For 6 crystals of space group P6_3mc we calculated the band gaps with TASK, using GPAW 26.7.0. The results are collected in the table below. The geometries were taken from earlier relaxations performed with PBE. Mean atomic masses were computed from the chemical formulae and do not depend on the calculations.

| crystal | band gap (eV) | mean atomic mass (u) |
|---|---|---|
| HgZnTe2 | 0.79 | 130.29 |
| ZnHgSe2 | 0.87 | 105.98 |
| SrIn2SbP | 0.55 | 94.00 |
| ZnHgS2 | 1.55 | 82.52 |
| ZnS | 3.72 | 48.72 |
| SiC | 2.95 | 20.05 |

Values of the band gap range from 0.55 eV for SrIn2SbP to 3.72 eV for ZnS. A higher mean atomic mass is, on the whole, accompanied by a smaller band gap. This tendency is not without exceptions. HgZnTe2 has a higher mean atomic mass than SrIn2SbP (130.29 u against 94.00 u), yet its band gap is larger (0.79 eV against 0.55 eV). The mean band gap is 1.07 eV for the 3 crystals that contain mercury and 2.41 eV for those that do not.